**Films with (11-20) faces and their mean nearest-neighbour distance and surface energy**

We calculated the mean nearest-neighbour distance and surface energy of 9 films with (11-20) faces with PET-OMAD-S+D3(BJ), using UPET 0.3.1, and the results are listed below.

\begin{tabular}{lrrrr}
\hline
crystal & crystal structure & film & mean nearest-neighbour distance (Å) & surface energy (J/m²) \\
\hline
TiSi3C4(11-20) & P3m1 & 6.3 Å & 1.832 & 2.80 \\
Al4C3(11-20) & R-3m & 6.7 Å & 1.943 & 2.40 \\
GaInO3(11-20) & R3c & 7.9 Å & 1.949 & 1.62 \\
AlB2P3(11-20) & P3m1 & 6.8 Å & 1.983 & 1.50 \\
LaYO3(11-20) & P3m1 & 3.8 Å & 2.169 & 1.25 \\
GaAlSb2(11-20) & R3m & 10.9 Å & 2.619 & 0.82 \\
AlGa4Sb5(11-20) & R3m & 6.5 Å & 2.624 & 0.80 \\
Cd2SeS(11-20) & R3m & 6.3 Å & 2.493 & 0.62 \\
Cd5SeS4(11-20) & R3m & 8.3 Å & 2.472 & 0.62 \\
\hline
\end{tabular}

On the whole, a larger mean nearest-neighbour distance goes with a lower surface energy in this table. Expect some exceptions. Compare GaAlSb2(11-20) with Cd5SeS4(11-20): GaAlSb2(11-20) has a larger mean nearest-neighbour distance (2.619 Å versus 2.472 Å), and still its surface energy of 0.82 J/m² is higher than the 0.62 J/m² of Cd5SeS4(11-20).